### Overview of distance to the site's neighbours, maximum gap near the Fermi level and change in volume per atom in point defects in crystals that contain oxygen

Calculated with PBE in GPAW 26.7.0, the distance to the site's neighbours, maximum gap near the Fermi level and change in volume per atom of 11 point defects in crystals that contain oxygen are collected in the table below.

| crystal | crystal structure | defect | mean distance to neighbours (Å) | max. gap near the Fermi level (eV) | change in volume (%) |
|---|---|---|---|---|---|
| Si2GeO6 | C2 | 12.5% Al | 1.76 | 4.2 | 2.06 |
| SiO2 | I4_1/amd | 25% N | 1.83 | 4.2 | 3.28 |
| CsRbCl2O6 | R3m | Se-doped, cell of 30 atoms | 1.69 | 4.2 | 1.41 |
| SrMoO4 | I4_1/a | W-doped, cell of 24 atoms | 1.79 | 3.8 | 0.15 |
| Hf2SiGeO8 | I-4 | Ta-doped, cell of 24 atoms | 2.19 | 3.5 | -0.81 |
| ZrTiO4 | Pmn2_1 | Nb-doped, cell of 24 atoms | 1.95 | 3.3 | 1.56 |
| LaYO3 | P3m1 | 25% Ti, −1.2% biaxial strain in the (0001) plane | 1.90 | 2.8 | 1.07 |
| KAs4ClO6 | P6/mmm | Ge-doped, cell of 36 atoms | 1.86 | 1.8 | 0.89 |
| BaSrTi2O6 | R3m | 16.7% Cl | 2.43 | 1.8 | 12.17 |
| SiGeSn2O8 | Pm | 12.5% Al | 1.94 | 1.5 | -1.57 |
| GeSnO4 | I4_1md | 25% Sb | 2.04 | 0.3 | 1.60 |

Close in distance to the site's neighbours (1.95 Å and 1.94 Å), Nb-doped ZrTiO4 and SiGeSn2O8 with 12.5% Al are clearly apart in maximum gap near the Fermi level (3.3 eV and 1.5 eV). In most cases, the crystals whose distance to the site's neighbours is larger have a smaller maximum gap near the Fermi level. Ta-doped Hf2SiGeO8 and Ge-doped KAs4ClO6 go against this tendency. The distance to the site's neighbours of Ta-doped Hf2SiGeO8 is larger (2.19 Å against 1.86 Å), but its maximum gap near the Fermi level is larger (3.5 eV against 1.8 eV).